## Table: ionisation energy, minimum direct gap and electron affinity of films with (100) faces

This table covers 9 films with (100) faces. It shows ionisation energy, minimum direct gap and electron affinity. These were computed with PBE+D3(BJ), using SIESTA. The structures used here come from an earlier relaxation with PBEsol.

| crystal | crystal structure | film | ionisation energy (eV) | minimum direct gap (eV) | electron affinity (eV) |
|---|---|---|---|---|---|
| Sr2Li2TeC(100) | Pmn2_1 | 4.1 Å | 1.253 | 0.44 | 0.84 |
| AlIn2Sb3(100) | I-4m2 | 4.5 Å | 4.704 | 1.17 | 3.53 |
| AlGa2As3(100) | Imm2 | 6.0 Å | 5.046 | 0.78 | 4.78 |
| Al2GaAs3(100) | I-4m2 | 6.0 Å | 5.118 | 0.61 | 4.86 |
| AlIn2P3(100) | Imm2 | 8.1 Å | 5.259 | 1.64 | 3.83 |
| MgCd4Se5(100) | I-4m2 | 8.6 Å | 5.733 | 1.79 | 3.94 |
| MgZn3S4(100) | Pmn2_1 | 3.8 Å | 6.221 | 3.71 | 2.51 |
| BaLa2Cl8(100) | C2/m | 4.2 Å | 7.047 | 3.80 | 3.25 |
| GeO2(100) | rutile | 11.1 Å | 8.174 | 1.92 | 6.25 |

- The ionisation energy ranges from 1.253 eV for Sr2Li2TeC(100) to 8.174 eV for GeO2(100).
- Compare minimum direct gap and ionisation energy. In most cases, the crystal with the larger minimum direct gap also has the higher ionisation energy.
- AlIn2Sb3(100) and Al2GaAs3(100) are one exception. The minimum direct gap of AlIn2Sb3(100) is larger (1.17 eV against 0.61 eV). But its ionisation energy is lower (4.704 eV against 5.118 eV).